### Overview of band gaps for crystals of three elements

I've put the band gaps of 14 crystals of three elements into the table below. The figures come from LDA calculations run in FLEUR. I should mention that the crystal structures were relaxed beforehand with HSE06, not with the method used here. The mean atomic masses come straight from the chemical formulae rather than from the calculations.

```
crystal,structure,band gap (eV),mean atomic mass (u)
GaAuS2,I-42d,0.0,82.7
InCuTe2,I-42d,0.0,108.4
NaNbO3,P4mm,1.7,32.8
Sr2MgS3,P-3m1,2.3,49.3
LaGaO3,R-3c,3.6,51.3
InAgO2,R-3m,0.2,63.7
ScAgS2,P3m1,1.4,54.2
Li3BiO4,I-43m,1.3,36.7
MgZnS2,P3m1,2.2,38.5
Ba2MgS3,P-3m1,1.9,65.9
BaHfN2,P4/nmm,1.2,86.0
AgGaS2,P3m1,0.7,60.4
Ga2SbP,P-4m2,0.0,73.0
InSbF6,R-3,3.7,43.8
```

In most cases a higher mean atomic mass goes with a smaller band gap, although there are exceptions. LaGaO3 goes against this: its mean atomic mass is higher than that of NaNbO3 (51.3 u against 32.8 u), yet its band gap is larger (3.6 eV against 1.7 eV). Comparing Sr2MgS3 with Li3BiO4 turns up another exception. The mean atomic mass of Sr2MgS3 is higher at 49.3 u, against 36.7 u for Li3BiO4, whereas its band gap is larger, at 2.3 eV against 1.3 eV.